### Properties of films that contain strontium: band gap and ionisation energy

Calculations with r2SCAN in VASP supplied the band gap and ionisation energy shown below for 11 films that contain strontium.

```
crystal,crystal structure,film,band gap (eV),ionisation energy (eV)
Sr2PdO3(001),Immm,12.7 Å,0.64,2.97
SrCaPCl(110),P4/mmm,9.1 Å,1.16,3.50
SrCuAs(11-20),P6_3/mmc,4.2 Å,1.09,3.54
SrHfSb2(11-20),R-3m,8.4 Å,0.36,3.88
SrSnS2(010),P2_1/c,11.7 Å,2.01,4.06
SrCaZn4P4(010),C2/m,4.0 Å,1.96,4.44
SrS(001),rock salt,12.0 Å,2.95,4.74
RbSrCO3F(11-20),P-6m2,10.5 Å,4.31,5.54
SrHfO3(100),Pnma,8.7 Å,4.08,6.02
Sr2TaGaO6(100),I4/m,11.1 Å,3.76,6.10
SrBiIO2(100),Cmcm,11.7 Å,2.03,6.24
```

In this table the highest ionisation energy belongs to SrBiIO2(100) (6.24 eV) and the lowest to Sr2PdO3(001) (2.97 eV). As a rule, though not without exceptions, the crystals whose ionisation energy is higher also have the larger band gap. Compared with RbSrCO3F(11-20), SrBiIO2(100) has the higher ionisation energy (6.24 eV against 5.54 eV) and yet the smaller band gap (2.03 eV against 4.31 eV). A further exception is found in SrHfSb2(11-20) and SrCaPCl(110). Although the ionisation energy of SrHfSb2(11-20) is higher, at 3.88 eV compared with 3.50 eV, its band gap (0.36 eV) is smaller than that of SrCaPCl(110) (1.16 eV). Among the entries, 5 crystals contain oxygen. Their mean ionisation energy is 5.37 eV, while that of the others is 4.03 eV.